The rows hold 10 crystals of space group Pm. Their band gap and effective electron mass are calculated values, obtained with PBEsol in GPAW 26.7.0. The mean atomic mass is not a calculated result. It follows from the formula.

```
crystal        mean atomic mass (u)  band gap (eV)  electron mass (mₑ)
Cs4Hg2TeS3                    115.7           1.76                 0.5
ZrHfGeSnO8                     49.1           2.04                 0.4
LaLu4Sc3S12                    67.9           1.51                 1.4
Mg2Zn2Te3S                     74.3           0.53                 0.1
MnCdCu4Si2Se8                  69.3           0.48                 0.1
ZnCd3S4                        66.4           1.10                 0.1
Mg3Zn3TeSe3S2                  58.1           1.11                 0.2
In4SeS3                        79.3           0.66                 0.3
ZnAl2SiN4                      25.4           2.39                 0.3
Al2GaInSe5S                    66.5           0.68                 0.3
```

At the top for band gap stands ZnAl2SiN4, with 2.39 eV. At the bottom stands MnCdCu4Si2Se8, with 0.48 eV. Crystals with a larger band gap tend to have a larger effective electron mass.

ZnAl2SiN4 breaks the tendency. With 2.39 eV, its band gap is larger than the 1.51 eV of LaLu4Sc3S12. Its effective electron mass of 0.3 mₑ is smaller than the 1.4 mₑ of LaLu4Sc3S12. Of the crystals, 4 contain selenium. Their mean band gap is 0.73 eV, against 1.56 eV for the others. Calculated with PBEsol, band gaps tend to come out smaller than in measurements.